**Crystals that contain rhenium: density of states near the Fermi level and mean nearest-neighbour distance**

Given below are density of states near the Fermi level and mean nearest-neighbour distance of 7 crystals that contain rhenium, as calculated with rev-vdW-DF2 using VASP 6.6.1.

```
crystal,DOS within 0.2 eV of the Fermi level (states/eV per atom),mean nearest-neighbour distance (Å)
ReMoTe3S (P3m1),0.59,2.62
ReMo2Se3S3 (Cm),0.59,2.45
NbReSe2S2 (P-6m2),0.74,2.50
TiReTe4 (P-6m2),0.70,2.74
Re2Te3S (P3m1),1.02,2.61
ReSnS4 (P2/m),0.63,2.43
ReCl6 (R-3),0.63,2.29
```

The density of states near the Fermi level and the mean nearest-neighbour distance appear unrelated here. Of all entries, TiReTe4 has the largest mean nearest-neighbour distance (2.74 Å) and ReCl6 the smallest (2.29 Å).